Calculation results for niobium-doped crystals, change in volume per atom and density of states near the Fermi level

The table lists the change in volume per atom and density of states near the Fermi level of 10 niobium-doped crystals. All values were calculated with PBE+D3(BJ) in VASP 6.6.1.

<table>
<tr><th>crystal</th><th>crystal structure</th><th>defect</th><th>change in volume (%)</th><th>DOS within 0.4 eV of the Fermi level (states/eV per atom)</th></tr>
<tr><td>ZrSnSe4</td><td>P2/m</td><td>Nb-doped, cell of 24 atoms</td><td>-1.83</td><td>0.26</td></tr>
<tr><td>MoSnSe2S2</td><td>P3m1</td><td>Nb-doped, cell of 24 atoms</td><td>-0.81</td><td>0.26</td></tr>
<tr><td>TiSnSe2S2</td><td>P2/m</td><td>Nb-doped, cell of 24 atoms</td><td>-2.09</td><td>0.32</td></tr>
<tr><td>TaSnSe4</td><td>P-3m1</td><td>Nb-doped, cell of 24 atoms</td><td>-0.14</td><td>0.32</td></tr>
<tr><td>TiSnSe4</td><td>P-3m1</td><td>Nb-doped, +1% biaxial strain in the (0001) plane, cell of 24 atoms</td><td>0.64</td><td>0.33</td></tr>
<tr><td>PtSe2</td><td>CdI2 type</td><td>Nb-doped, +2.4% biaxial strain in the (0001) plane, cell of 27 atoms</td><td>2.26</td><td>0.34</td></tr>
<tr><td>TaWSe2S2</td><td>P3m1</td><td>Nb-doped, cell of 24 atoms</td><td>-0.13</td><td>0.36</td></tr>
<tr><td>TaMoSe4</td><td>P-6m2</td><td>Nb-doped, cell of 24 atoms</td><td>-0.12</td><td>0.37</td></tr>
<tr><td>TaMoSeS3</td><td>P3m1</td><td>Nb-doped, cell of 24 atoms</td><td>0.90</td><td>0.44</td></tr>
<tr><td>TaMoTe2S2</td><td>P-6m2</td><td>Nb-doped, cell of 24 atoms</td><td>0.17</td><td>0.53</td></tr>
</table>

Where the change in volume per atom is larger, the density of states near the Fermi level is mostly higher too. Nb-doped PtSe2 is an exception. Its change in volume per atom is larger than that of Nb-doped TaMoTe2S2, 2.26 % against 0.17 %. Yet its density of states near the Fermi level is lower, 0.34 states/eV per atom against 0.53 states/eV per atom.